This table collects PBEsol+D4 results for the volume per atom and density of 16 crystals of two elements. I performed the calculations with GPAW. I list the mean atomic mass for reference. It follows from the chemical formula rather than from the calculations.

```
crystal    structure  volume per atom (Å³)  density (g/cm³)  mean atomic mass (u)
TaRu          P4/mmm                 15.37            15.23                 141.0
PdTe       NiAs type                 20.55             9.46                 117.0
BiO              R3m                 20.51             9.11                 112.5
PbO           P4/nmm                 18.91             9.80                 111.6
InRh       CsCl type                 15.96            11.33                 108.9
TaN          WC type                 10.54            15.36                  97.5
GaSb     zinc blende                 27.83             5.71                  95.7
CdS      zinc blende                 24.14             4.97                  72.2
CdS         wurtzite                 24.18             4.96                  72.2
Ti3Sn          Fm-3m                 16.98             6.41                  65.6
AlRh       CsCl type                 12.99             8.30                  64.9
Fe3Ge          Fm-3m                 11.14             8.95                  60.0
CuCl2         P4/mmm                 24.38             3.05                  44.8
AlNi          P4/mmm                 11.63             6.12                  42.8
GaN      zinc blende                 11.63             5.98                  41.9
TiO          WC type                  9.37             5.66                  31.9
```

- The density ranges from 3.05 g/cm³ for CuCl2 to 15.36 g/cm³ for TaN.
- A higher density mostly goes along with a higher mean atomic mass in this set.
- An exception is found for Fe3Ge and GaSb: the density of Fe3Ge is higher (8.95 g/cm³ against 5.71 g/cm³), yet its mean atomic mass is lower (60.0 u against 95.7 u).
- Density is the mean atomic mass divided by the volume per atom. Thus GaSb, with a volume per atom of 27.83 Å³ against 11.14 Å³ for Fe3Ge, ends up less dense although its atoms are heavier.
- Likewise, the density of AlNi (6.12 g/cm³) is higher than that of CdS (wurtzite) (4.96 g/cm³), while the mean atomic mass of AlNi (42.8 u) is lower than that of CdS (wurtzite) (72.2 u).
- The lower density of CdS (wurtzite) compared with AlNi comes from its larger volume per atom, 24.18 Å³ against 11.63 Å³. Density equals the mean atomic mass over the volume per atom, so the extra room outweighs the heavier atoms of CdS (wurtzite).